Below are 9 crystals of space group I4mm. The Young's modulus and Poisson's ratio shown for them are SevenNet-l3i5 results from SevenNet 0.13.0. One caveat: these calculations say nothing about whether each crystal can be made. Some are only known on paper.

```
crystal	Young's modulus (GPa)	Poisson's ratio
Hf2MnCo	71.5	0.43
CoNiRuSi6	89.3	0.41
HfNb2V2N5	230.4	0.37
Fe2Si3Ge	142.6	0.34
CoNiCu	208.5	0.32
Nb2VCN2	302.6	0.31
CaLaAlO4	191.6	0.29
HfTi2CN2	374.7	0.26
TiTaNbC3	431.1	0.25
```

Now compare the Poisson's ratio with the Young's modulus. Crystals whose Poisson's ratio is higher mostly have a lower Young's modulus. This is a tendency, not a strict rule. Compare HfNb2V2N5 with CaLaAlO4. The Poisson's ratio is 0.37 for HfNb2V2N5 and 0.29 for CaLaAlO4. The Young's modulus is 230.4 GPa for HfNb2V2N5 and 191.6 GPa for CaLaAlO4. So here the trend breaks, since the Young's modulus of HfNb2V2N5 is higher. TiTaNbC3 has the highest Young's modulus here, 431.1 GPa. Hf2MnCo has the lowest, 71.5 GPa.